Poisson's ratio, Debye temperature and Young's modulus across crystals that contain oxygen

Listed here are 10 crystals that contain oxygen, each with its Poisson's ratio, Debye temperature and Young's modulus as calculated in UPET at the PET-OMat-S level.

```json
[
  {"crystal": "Ca4Bi2O", "structure": "I4/mmm", "Poisson's ratio": 0.23, "elastic Debye temperature (K)": 257.3, "Young's modulus (GPa)": 71},
  {"crystal": "Mg2SnO4", "structure": "spinel", "Poisson's ratio": 0.26, "elastic Debye temperature (K)": 603.7, "Young's modulus (GPa)": 203},
  {"crystal": "Al2CoNiO6", "structure": "R3", "Poisson's ratio": 0.27, "elastic Debye temperature (K)": 749.2, "Young's modulus (GPa)": 277},
  {"crystal": "TiTaO4", "structure": "Pmn2_1", "Poisson's ratio": 0.30, "elastic Debye temperature (K)": 507.6, "Young's modulus (GPa)": 218},
  {"crystal": "Zn2NiO3", "structure": "P-3m1", "Poisson's ratio": 0.33, "elastic Debye temperature (K)": 492.0, "Young's modulus (GPa)": 177},
  {"crystal": "TaSbO5", "structure": "Pm", "Poisson's ratio": 0.33, "elastic Debye temperature (K)": 442.8, "Young's modulus (GPa)": 176},
  {"crystal": "CdO", "structure": "rock salt", "Poisson's ratio": 0.34, "elastic Debye temperature (K)": 326.8, "Young's modulus (GPa)": 114},
  {"crystal": "MnPtO3", "structure": "R3c", "Poisson's ratio": 0.35, "elastic Debye temperature (K)": 379.7, "Young's modulus (GPa)": 152},
  {"crystal": "MgMnPtO4", "structure": "Imma", "Poisson's ratio": 0.35, "elastic Debye temperature (K)": 375.3, "Young's modulus (GPa)": 119},
  {"crystal": "Mg2CdCoO4", "structure": "Pm", "Poisson's ratio": 0.36, "elastic Debye temperature (K)": 395.0, "Young's modulus (GPa)": 94}
]
```

Al2CoNiO6 shows the highest Debye temperature in this set, 749.2 K, and Ca4Bi2O the lowest, 257.3 K. There is a general tendency for the Young's modulus to be higher in crystals whose Debye temperature is higher, with some exceptions. One exception to this is Mg2CdCoO4, which has a higher Debye temperature than MgMnPtO4 (395.0 K against 375.3 K), yet its Young's modulus of 94 GPa is lower than the 119 GPa of MgMnPtO4.